We calculated the density of states near the Fermi level, elastic constant C12 and phonon-limited resistivity at 300 K of 10 crystals of space group R-3m with PBEsol, using the unnamed plane-wave code, and collect the results in the table below. The mean atomic mass is determined by the composition and is therefore not an outcome of the calculations.

```
crystal   DOS within 0.2 eV of the Fermi level (states/eV per atom)  C12 (GPa)  mean atomic mass (u)  resistivity from phonons at 300 K (μΩ cm)
NbW4                                                          0.391      199.9                 165.7                                        4.2
Ti2AsC                                                        0.773      176.0                  45.7                                       67.8
Hf2CO                                                         0.263      148.2                  96.2                                       17.2
TaAlC2                                                        0.158      133.9                  58.0                                       18.6
NbAlC2                                                        0.187      132.1                  36.0                                       22.6
ScNbC2                                                        0.161      119.1                  40.5                                       20.5
V2GaC                                                         0.599       92.4                  45.9                                       20.0
Ta2Al3Ni                                                      0.527       83.1                  83.6                                       23.1
Hf2GaC                                                        0.273       70.0                 109.7                                       15.8
Sc2PSe                                                        0.381       48.0                  50.0                                       16.5
```

Of all entries, the elastic constant C12 is highest for NbW4, at 199.9 GPa, and lowest for Sc2PSe, at 48.0 GPa. We find no evident connection between the elastic constant C12 and the mean atomic mass for this set of crystals.